Values of band gaps for 12 crystals that contain antimony are given below. They were computed with Quantum ESPRESSO 7.5 using LDA. Structure relaxation was carried out with r2SCAN+D3(BJ) prior to the calculations reported here. The mean atomic mass listed for each crystal follows directly from its formula.

```
crystal            mean atomic mass (u)  band gap (eV)
Al2In2SbN3 (P3m1)                  55.9           0.00
B2SbN (Cmm2)                       39.3           0.00
InSbTe2S (R3m)                    104.8           0.00
Bi5SbTe4S5 (Cm)                   122.5           0.29
SbSI (Pnma)                        93.6           1.50
Sc2Sb2Te3Se3 (Pm)                  95.3           0.44
NbSbSe4 (C2/m)                     88.4           0.00
ScSbTe2Se (R3m)                   100.2           0.81
Bi5SbTe9 (Cm)                     154.3           0.34
BiSbTe3 (R3m)                     142.7           0.20
SbSBr (Pnma)                       77.9           1.55
Sb2Te2S (Cm)                      106.2           0.19
```

No clear dependence of mean atomic mass on band gap is apparent in these data.